### Screening results: bulk modulus, density and Debye temperature for crystals that contain germanium

Using SevenNet with SevenNet-0+D3(BJ), we computed the bulk modulus, density and Debye temperature for a set of 9 crystals that contain germanium, listed in the table that follows.

```
crystal	structure	bulk modulus (GPa)	density (g/cm³)	elastic Debye temperature (K)
Na3AlGeSe	Ima2	21.88	2.83	201
In4SiGe3O14	R-3m	213.22	6.67	534
Li4Si3GeO10	P1	73.81	2.72	569
Ga4GeSb2Te	Fmm2	41.18	5.40	175
In2SiGeO7	Cm	132.86	5.26	432
GeSnO4	Pmmm	200.38	6.39	574
La2SiGeO7	Cm	104.54	4.84	336
Hf4SiGeSn2O16	Pmmm	210.57	7.86	512
Hf2GeSnO8	Cmm2	199.13	7.96	503
```

There is a general tendency for a higher bulk modulus to come with a higher Debye temperature, with some exceptions. An exception to this trend shows up with Li4Si3GeO10 and Hf2GeSnO8. Although Li4Si3GeO10 has the higher Debye temperature of the two (569 K against 503 K), its bulk modulus is lower, at 73.81 GPa against 199.13 GPa.

GeSnO4 does not follow the tendency either. Its Debye temperature of 574 K is higher than the 534 K of In4SiGe3O14, while its bulk modulus of 200.38 GPa is lower than that of In4SiGe3O14, which is 213.22 GPa. Close in Debye temperature (569 K and 574 K), Li4Si3GeO10 and GeSnO4 still end up well apart in bulk modulus (73.81 GPa and 200.38 GPa). The 3 crystals that contain tin have a mean Debye temperature of 530 K, compared with 374 K for the rest.